### Minimum optical phonon frequency, elastic constant C12 and elastic constant C13 in crystals of space group P-6m2

Values of minimum optical phonon frequency, elastic constant C12 and elastic constant C13 are given for 9 crystals of space group P-6m2. All were obtained from PBE calculations performed with Quantum ESPRESSO.

```
crystal    min. optical phonon at Γ (cm⁻¹)  C12 (GPa)  C13 (GPa)
ZrMoN2                              124.06        174      206.4
ScBe2N2Cl                            24.00        207       14.5
Rb3BrCl2                             37.71         10        7.7
La2CdP2Te                            35.68         34       33.3
Ca3Se2S                              70.09         30       23.3
KPb2PCl2                             37.32         23       18.9
Ti2BrN                              146.99         64       47.2
Tl3ICl2                              18.65         13       13.5
ScGaIn2O6                            75.40        141       99.2
```

The minimum optical phonon frequency ranges from 18.65 cm⁻¹ for Tl3ICl2 to 146.99 cm⁻¹ for Ti2BrN. A higher elastic constant C13 tends to accompany a higher minimum optical phonon frequency, though not in every case. ScBe2N2Cl departs from this tendency: its elastic constant C13 is higher than that of Rb3BrCl2 (14.5 GPa against 7.7 GPa), yet its minimum optical phonon frequency is lower (24.00 cm⁻¹ against 37.71 cm⁻¹). The 4 crystals that contain chlorine have a mean minimum optical phonon frequency of 29.42 cm⁻¹, the others a mean of 90.44 cm⁻¹.